6 films with (10-10) faces that contain antimony were calculated with r2SCAN in GPAW. The table gives their surface energy and band gap.

```
crystal,crystal structure,film,surface energy (J/m²),band gap (eV)
Ga6SbAs5(10-10),P31m,18.2 Å,0.62,1.114
GaSb(10-10),wurtzite,7.6 Å,0.47,0.777
InSb(10-10),wurtzite,15.9 Å,0.39,0.659
NiCuSb2(10-10),P-3m1,7.0 Å,0.70,0.000
SrAg4Sb2(10-10),R-3m,6.8 Å,0.87,0.000
HfNi2Sb(10-10),P6_3/mmc,10.8 Å,2.20,0.000
```

A higher surface energy tends to go with a smaller band gap in this set. Ga6SbAs5(10-10) and InSb(10-10) go against this: Ga6SbAs5(10-10) has the higher surface energy (0.62 J/m² against 0.39 J/m²), yet its band gap is larger, 1.114 eV against 0.659 eV.